Crystals of space group I-42m: minimum optical phonon frequency and lattice parameter a

Calculated with SevenNet-0+D3(BJ) in SevenNet: minimum optical phonon frequency and lattice parameter a of 12 crystals of space group I-42m.

| crystal | min. optical phonon at Γ (cm⁻¹) | a (Å) |
|---|---|---|
| YScAl2O6 | -218.5 | 5.163 |
| LaScAl2O6 | -185.3 | 5.212 |
| LuYAl2O6 | -174.0 | 5.183 |
| LaLuAl2O6 | -134.1 | 5.238 |
| LaAl2BiO6 | -130.6 | 5.326 |
| LaYAl2O6 | -107.9 | 5.271 |
| CdCu2SiTe4 | 28.5 | 6.236 |
| ZrHf2SnS8 | 34.5 | 6.164 |
| Mg2GaAgSe4 | 37.6 | 6.001 |
| Cu2HgGeS4 | 40.6 | 5.538 |
| Zr2HfTiSe8 | 54.7 | 6.438 |
| Zr3HfS8 | 59.4 | 6.201 |

As a rule, where the lattice parameter a is larger, the minimum optical phonon frequency is higher too. CdCu2SiTe4 and Cu2HgGeS4 go against this. CdCu2SiTe4 has the larger lattice parameter a (6.236 Å against 5.538 Å), yet its minimum optical phonon frequency is lower: 28.5 cm⁻¹ against 40.6 cm⁻¹. Phonon frequencies below zero in the table are imaginary ones. Their presence means that this form of the structure is not stable.